## Exercise: density and volume per atom for a set of elemental crystals

For this exercise, the density and volume per atom of 14 elemental crystals were calculated with revPBE, using VASP, and collected in the table below.

| crystal | density (g/cm³) | volume per atom (Å³) |
|---|---|---|
| B (R-3m) | 2.4 | 7.34 |
| Be (bcc) | 1.9 | 8.01 |
| V (bcc) | 6.2 | 13.70 |
| V (P6/mmm) | 6.1 | 13.95 |
| Si (fcc) | 3.2 | 14.45 |
| P (fcc) | 3.5 | 14.63 |
| Si (P-1) | 3.2 | 14.77 |
| Ag (C2/c) | 9.7 | 18.45 |
| Ge (Cmcm) | 6.1 | 19.65 |
| Cu (diamond) | 5.3 | 19.97 |
| Au (Pm-3m) | 15.4 | 21.28 |
| Sb (hcp) | 7.3 | 27.70 |
| Bi (R-3m) | 9.1 | 38.18 |
| Hg (diamond) | 7.6 | 43.57 |

Crystals with a larger volume per atom mostly had a higher density as well, though the tendency was not strict. For Si (P-1) compared with V (bcc), the tendency was reversed. The volume per atom was 14.77 Å³ against 13.70 Å³, while the density was 3.2 g/cm³ against 6.2 g/cm³, so Si (P-1) had the larger volume per atom and still the lower density. Another departure appeared when Sb was compared with Ag. Although Sb had a larger volume per atom (27.70 Å³ versus 18.45 Å³), the density we obtained for it, 7.3 g/cm³, was lower than that of Ag, which was 9.7 g/cm³. Mean atomic mass divided by volume per atom gives the density of a crystal. Taking the mass in u and the volume in Å³, a factor of 1.6605 converts the result to g/cm³. Reading down the column, we found the highest density for Au (15.4 g/cm³) and the lowest density for Be (1.9 g/cm³).